For 11 crystals of space group Cm that contain oxygen, we calculated the refractive index, static permittivity, density and effective hole mass with PBEsol in VASP 6.6.1, and the results are listed in the table.

```
crystal    long-wavelength refractive index  static relative permittivity  density (g/cm³)  hole mass (mₑ)
Li4SiGeO6                             1.698                             7             3.04            2.57
LuGaO3                                1.821                             8             5.97            1.12
K2IBrO6                               1.908                             9             3.75            0.59
In2SiGeO7                             1.921                            11             5.35            1.96
Sc2SiGeO7                             1.930                            12             3.82            3.02
SiGeN2O                               1.933                             7             3.75            1.75
AlGa3O6                               1.963                            11             5.33            3.96
Y2HfTiO7                              1.978                            11             5.11            1.50
TiSiN2O                               2.327                            15             3.06            1.53
GaBiO3                                2.387                            52             8.39            0.85
NbVO5                                 2.406                            45             4.10            2.06
```

You will see that refractive index and static permittivity tend to rise together: where the refractive index is higher, the static permittivity is mostly higher as well. SiGeN2O and K2IBrO6 run against this: SiGeN2O has the higher refractive index (1.933 against 1.908), yet its static permittivity is lower (7 against 9). The same thing happens for AlGa3O6 and Sc2SiGeO7. Although AlGa3O6 has the higher refractive index of the two (1.963 compared with 1.930), its static permittivity (11) is lower than that of Sc2SiGeO7 (12).